A survey of elastic constant C44, formation energy and elastic constant C13 in crystals that contain oxygen

The table below lists the calculated elastic constant C44, formation energy and elastic constant C13 of 8 crystals that contain oxygen. All values were obtained with SevenNet-l3i5 in SevenNet.

\begin{tabular}{lrrrr}
\hline
crystal & structure & C44 (GPa) & formation energy (eV/atom) & C13 (GPa) \\
\hline
Ba5Se4O & I4/mmm & 12.82 & -2.0570 & 16.4 \\
Ba2Sr2P2O & I4/mmm & 13.13 & -1.5696 & 19.0 \\
Al2CuAgO4 & P-6m2 & 17.40 & -2.0167 & 70.0 \\
Ga3InCu4O8 & P-3m1 & 28.70 & -1.2513 & 108.7 \\
YMg4NbO8 & I-4 & 33.61 & -2.6418 & 68.6 \\
Ba2SrO3 & P-3m1 & 40.61 & -2.5599 & 47.0 \\
Sr2NbPO6 & P4/mmm & 64.95 & -2.3269 & 84.4 \\
YAl2GaO6 & R3 & 72.62 & -2.7812 & 91.3 \\
\hline
\end{tabular}

The table points to an inverse tendency: the elastic constant C44 mostly declines as the formation energy grows. The tendency does not hold everywhere. For Ga3InCu4O8, the formation energy is -1.2513 eV/atom, above the -2.0570 eV/atom of Ba5Se4O, but the elastic constant C44 of Ga3InCu4O8, 28.70 GPa, is higher than that of Ba5Se4O, 12.82 GPa. Sr2NbPO6 and YMg4NbO8 form another exception: Sr2NbPO6 has the higher formation energy (-2.3269 eV/atom against -2.6418 eV/atom), yet its elastic constant C44 of 64.95 GPa is higher than the 33.61 GPa of YMg4NbO8. The spread in formation energy is bounded by YAl2GaO6, at -2.7812 eV/atom, and Ga3InCu4O8, at -1.2513 eV/atom.

It should be kept in mind that such calculations say nothing about whether every one of these crystals can be synthesised. Some are known only as theoretical structures.